# Computed band gap and volume per atom of crystals that contain germanium

All 11 crystals that contain germanium in the table were calculated in VASP with rVV10, and the band gap and volume per atom given are the resulting values.

```
crystal            band gap (eV)  volume per atom (Å³)
Si3GeO8 (Cmmm)               3.2                   8.6
HfGeN2 (R-3m)                0.4                  13.2
GeS (NiAs type)              0.0                  21.4
Ge2SeS (Pmc2_1)              1.1                  23.7
GeSe (NiAs type)             0.0                  24.2
Si2GeSn (P3m1)               0.0                  25.1
GeSnSe2 (Pmn2_1)             0.5                  27.0
ScGaGe2Te5 (P3m1)            0.0                  29.6
GeSnTe2 (Pmn2_1)             0.2                  32.1
GeBiSb3Te7 (P3m1)            0.2                  33.7
Ge3I5Br (P3m1)               1.6                  35.7
```

The volume per atom is largest for Ge3I5Br and smallest for Si3GeO8, at 35.7 Å³ and 8.6 Å³ respectively. Knowing the volume per atom of a crystal in this table tells one little about its band gap. Averaged over the 3 entries that contain tellurium, the volume per atom comes to 31.8 Å³, against 22.4 Å³ for the remaining crystals.